**Maximum atomic spin moment and defect formation energy of point defects in crystals that contain antimony**

Listed are 6 point defects in crystals that contain antimony with their maximum atomic spin moment and defect formation energy, as calculated with PBEsol in VASP.

| crystal | crystal structure | defect | max. spin moment of an atom (μB) | defect formation energy (eV) |
|---|---|---|---|---|
| Sb2S3 | – | Sb-on-S antisite (1-fold site), sheet, cell of 30 atoms | 0.191 | 1.4 |
| Al3GaBiSb3 | Pmm2 | Sb-on-Ga antisite, cell of 32 atoms | 0.000 | 1.7 |
| Al4InSb5 | R3m | Al vacancy (site 3 of 4), cell of 29 atoms | 0.083 | 2.4 |
| TiCoSb | half-Heusler | Ti-on-Sb antisite, cell of 24 atoms | 0.218 | 2.8 |
| In2Ni9Sb | P4/mmm | In vacancy, cell of 47 atoms | 0.379 | 3.1 |
| Li2BiSbO6 | R3 | Li-on-Bi antisite, cell of 40 atoms | 0.482 | 5.3 |

In most cases the maximum atomic spin moment is larger where the defect formation energy is higher. The tendency does not hold for the Sb-on-Ga antisite in Al3GaBiSb3 and the Sb-on-S antisite in Sb2S3: the defect formation energy of the Sb-on-Ga antisite in Al3GaBiSb3 is higher (1.7 eV against 1.4 eV), while its maximum atomic spin moment is smaller (0.000 μB against 0.191 μB). Of the crystals listed, the Li-on-Bi antisite in Li2BiSbO6 has the highest defect formation energy (5.3 eV) and the Sb-on-S antisite in Sb2S3 the lowest defect formation energy (1.4 eV).